Crystals of three elements: maximum zone-centre phonon frequency without LO shift, elastic constant C44 and Young's modulus

Using LDA in GPAW, maximum zone-centre phonon frequency without LO shift, elastic constant C44 and Young's modulus were calculated for 14 crystals of three elements, and the table gives the results.

```
crystal,structure,"max. phonon at Γ, no LO shift (cm⁻¹)",C44 (GPa),Young's modulus (GPa)
Na2Cd3Te4,P-43m,236.4,8.75,24.42
LiGaSe2,I-42d,365.0,27.17,46.62
ZnHg2Te3,I-4m2,176.8,25.18,47.50
Ga2TeSe,P3m1,299.9,12.09,48.04
NaLi2As,Heusler,341.3,36.39,72.00
GaAlAs2,P3m1,360.8,33.30,105.22
ZrHfGe2,P4/mmm,258.9,25.05,141.84
NiCu2Ag,P4/mmm,257.5,93.86,156.91
ZrAlAu,half-Heusler,263.4,68.84,158.62
ZrGeO4,I-4m2,731.1,39.66,159.07
Al2CuIr,P4/mmm,406.5,121.45,222.57
Y2InN3,P-3m1,574.6,87.31,258.66
TaW2Mo,F-43m,232.5,116.06,345.36
V2CO,R-3m,796.5,123.72,355.12
```

As a rule, a higher Young's modulus goes with a higher elastic constant C44 in this table. Ga2TeSe runs against this: its Young's modulus is higher than that of LiGaSe2 (48.04 GPa against 46.62 GPa), yet its elastic constant C44, 12.09 GPa, is lower than the 27.17 GPa of LiGaSe2.

Of the crystals in the table, V2CO has the highest Young's modulus, 355.12 GPa, and Na2Cd3Te4 the lowest Young's modulus, 24.42 GPa. For the 3 crystals that contain tellurium, the mean Young's modulus comes to 39.99 GPa. The other crystals give a mean of 183.82 GPa. With a Young's modulus of 156.91 GPa and 159.07 GPa, NiCu2Ag and ZrGeO4 are close, but their elastic constant C44 differs clearly, 93.86 GPa against 39.66 GPa.